The table lists the mean nearest-neighbour distance and density of states near the Fermi level of 9 crystals that contain nitrogen, calculated with OFR2 in VASP. Unlike the other columns, the mean atomic mass comes from the formula alone.

| crystal | structure | mean nearest-neighbour distance (Å) | DOS within 0.2 eV of the Fermi level (states/eV per atom) | mean atomic mass (u) |
|---|---|---|---|---|
| Mg2InN | R-3m | 2.39 | 0.3 | 44 |
| Hf2TiMoN2 | Amm2 | 2.09 | 0.5 | 88 |
| V2InN | P6_3/mmc | 2.22 | 0.8 | 58 |
| Mo2N | P-31m | 2.06 | 0.6 | 69 |
| Hf2InN | P6_3/mmc | 2.44 | 0.4 | 121 |
| MoN | WC type | 2.18 | 0.5 | 55 |
| W2N | P-31m | 2.07 | 0.5 | 127 |
| Mn2N | P-31m | 1.94 | 0.6 | 41 |
| Cr2N | P-31m | 1.91 | 1.1 | 39 |

The density of states near the Fermi level of Cr2N is the highest in the table, at 1.1 states/eV per atom, and that of Mg2InN the lowest, at 0.3 states/eV per atom. Where the mean nearest-neighbour distance is larger, the density of states near the Fermi level is mostly lower. Compare V2InN with W2N: the mean nearest-neighbour distance is 2.22 Å against 2.07 Å, so larger for V2InN, while the density of states near the Fermi level of V2InN is higher, 0.8 states/eV per atom against 0.5 states/eV per atom. With one element replaced by the next one down its group each time, the density of states near the Fermi level falls throughout: Cr2N 1.1 states/eV per atom, Mo2N 0.6 states/eV per atom, W2N 0.5 states/eV per atom.